Niobium-doped crystals: distance to the site's neighbours and substitution energy

For 14 niobium-doped crystals the table gives distance to the site's neighbours and substitution energy, each value calculated at the PET-OMat-S level with UPET 0.3.1.

```json
[
  {"crystal": "CoMoSi", "crystal structure": "half-Heusler", "defect": "Nb-doped, cell of 24 atoms", "mean distance to neighbours (Å)": 2.4359, "substitution energy (eV)": -1.213},
  {"crystal": "Ta2VB6", "crystal structure": "R-3m", "defect": "Nb-doped, cell of 36 atoms", "mean distance to neighbours (Å)": 2.4444, "substitution energy (eV)": 0.038},
  {"crystal": "Hf3Ge2", "crystal structure": "P4/mbm", "defect": "Nb-doped, cell of 30 atoms", "mean distance to neighbours (Å)": 2.7825, "substitution energy (eV)": 0.064},
  {"crystal": "Ti2Sn", "crystal structure": "P6_3/mmc", "defect": "Nb-doped, cell of 36 atoms", "mean distance to neighbours (Å)": 3.0452, "substitution energy (eV)": 0.069},
  {"crystal": "TiAl", "crystal structure": "P-3m1", "defect": "Nb-doped, cell of 36 atoms", "mean distance to neighbours (Å)": 2.9030, "substitution energy (eV)": 0.255},
  {"crystal": "Ti5Al2C3", "crystal structure": "R-3m", "defect": "Nb-doped, cell of 40 atoms", "mean distance to neighbours (Å)": 2.2276, "substitution energy (eV)": 0.393},
  {"crystal": "Zr3Ti2Si3", "crystal structure": "P6_3/mcm", "defect": "Nb-doped, cell of 32 atoms", "mean distance to neighbours (Å)": 3.1012, "substitution energy (eV)": 0.407},
  {"crystal": "Hf4N3", "crystal structure": "R3m", "defect": "Nb-doped, cell of 28 atoms", "mean distance to neighbours (Å)": 2.2843, "substitution energy (eV)": 0.761},
  {"crystal": "TiTa3C4", "crystal structure": "Pm-3m", "defect": "Nb-doped, cell of 32 atoms", "mean distance to neighbours (Å)": 2.2702, "substitution energy (eV)": 0.992},
  {"crystal": "ZrHfTi2O8", "crystal structure": "Imm2", "defect": "Nb-doped, cell of 36 atoms", "mean distance to neighbours (Å)": 2.0262, "substitution energy (eV)": 1.236},
  {"crystal": "ZrTi3O8", "crystal structure": "Pm", "defect": "Nb-doped, cell of 24 atoms", "mean distance to neighbours (Å)": 1.9632, "substitution energy (eV)": 1.775},
  {"crystal": "Zr3SiO8", "crystal structure": "Cmmm", "defect": "Nb-doped, cell of 24 atoms", "mean distance to neighbours (Å)": 2.0876, "substitution energy (eV)": 2.872},
  {"crystal": "SiO2", "crystal structure": "P4_2/mnm", "defect": "Nb-doped, cell of 24 atoms", "mean distance to neighbours (Å)": 2.0074, "substitution energy (eV)": 2.900},
  {"crystal": "ZrO2", "crystal structure": "P4_2/nmc", "defect": "Nb-doped, cell of 24 atoms", "mean distance to neighbours (Å)": 2.0010, "substitution energy (eV)": 3.388}
]
```

Looking across the table, a higher substitution energy tends to come with a smaller distance to the site's neighbours. The tendency does not hold for every pair. Nb-doped Zr3Ti2Si3 has the higher substitution energy (0.407 eV against -1.213 eV for Nb-doped CoMoSi), yet its distance to the site's neighbours of 3.1012 Å is larger than that of Nb-doped CoMoSi, at 2.4359 Å. Averaged over the 5 crystals that contain oxygen, the distance to the site's neighbours is 2.0171 Å. For the remaining ones it is 2.6105 Å.